This table lists the band gap and effective hole mass of 16 crystals that contain antimony, calculated with r2SCAN in VASP. The crystal structures were relaxed beforehand with PBE+D3(BJ). Users should be aware that some crystals in this set exist only on paper, and that calculations of this kind do not show whether every crystal can be made.

| crystal | structure | band gap (eV) | hole mass (mₑ) |
|---|---|---|---|
| Sb2AsPO8 | Pm | 3.41 | 0.8 |
| Sb2SeSI2 | P2_1/m | 1.63 | 1.3 |
| Sb8Se3S9 | Pm | 1.18 | 0.8 |
| Sb4Se3S3 | Pmn2_1 | 1.08 | 1.5 |
| ScSbSe3 | R3m | 0.89 | 0.5 |
| AgSbO2 | P4mm | 0.81 | 0.7 |
| Bi3SbS6 | R3m | 0.66 | 0.3 |
| Bi2Sb2Se3S3 | Cm | 0.65 | 0.6 |
| Bi2Sb2TeSe2S3 | Cm | 0.63 | 0.3 |
| InSb3S6 | R3m | 0.58 | 0.6 |
| InSbSe3 | R3m | 0.53 | 0.4 |
| AlSbTeSe2 | R3m | 0.45 | 0.3 |
| BiSb3Te2Se4 | Pm | 0.40 | 0.1 |
| SbAsTe2S | R3m | 0.38 | 0.2 |
| Sb4Te3S3 | Cm | 0.36 | 0.1 |
| BiSbTe3 | P2/m | 0.34 | 0.1 |

As a tendency, the effective hole mass is larger for crystals whose band gap is larger. One case that departs from this is Bi3SbS6, whose band gap of 0.66 eV exceeds the 0.58 eV of InSb3S6, while its effective hole mass of 0.3 mₑ is smaller than the 0.6 mₑ of InSb3S6. Separating the 6 crystals that contain tellurium from the others gives mean values of the band gap of 0.43 eV and 1.14 eV, respectively.